For 14 silicon interstitials, the table gives maximum shift of a host atom, defect formation energy and density of states near the Fermi level as calculated with r2SCAN in the unnamed code.

| crystal | crystal structure | defect | max. shift of a host atom (Å) | defect formation energy (eV) | DOS within 0.4 eV of the Fermi level (states/eV per atom) |
|---|---|---|---|---|---|
| BaSc4Si3 | P4/mmm | Si interstitial, cell of 33 atoms | 0.1 | -1.1 | 0.55 |
| TaSi4C5 | P3m1 | Si interstitial, cell of 41 atoms | 0.3 | 3.2 | 0.16 |
| PtSi | Pnma | Si interstitial, cell of 33 atoms | 0.4 | 5.2 | 0.30 |
| LaSi2 | I4_1/amd | Si interstitial, cell of 31 atoms | 0.5 | 4.3 | 0.43 |
| BaSi2 | CdI2 type | Si interstitial, cell of 55 atoms | 0.7 | 2.9 | 0.32 |
| Si3Ge3Sn2 | Pm | Si interstitial, cell of 33 atoms | 0.8 | 2.7 | 0.08 |
| ThPt2Si2 | P4/nmm | Si interstitial, cell of 31 atoms | 0.9 | 3.5 | 0.32 |
| Si9GeC4 | Cm | Si interstitial, cell of 43 atoms | 1.2 | 4.1 | 0.11 |
| CaSi2 | R-3m | Si interstitial, cell of 25 atoms | 1.3 | 2.5 | 0.22 |
| Pt2SiGe | Pm | Si interstitial, cell of 33 atoms | 1.6 | 3.7 | 0.29 |
| Si4GeC3 | P-43m | Si interstitial, cell of 65 atoms | 1.9 | 2.8 | 0.05 |
| Co2NiSi6 | I4/mmm | Si interstitial, cell of 46 atoms | 2.0 | 3.0 | 0.18 |
| Co4NiSi10 | C2/m | Si interstitial, cell of 46 atoms | 2.1 | 2.8 | 0.20 |
| SrAg2Si2 | I4/mmm | Si interstitial, cell of 26 atoms | 2.2 | 2.9 | 0.24 |

Across the table, the density of states near the Fermi level and the defect formation energy vary without a clear connection. Of the crystals in the table, the Si interstitial in PtSi has the highest defect formation energy, 5.2 eV, and the Si interstitial in BaSc4Si3 the lowest defect formation energy, -1.1 eV. The defects are neutral, and their energies are for atoms exchanged with the pure elements.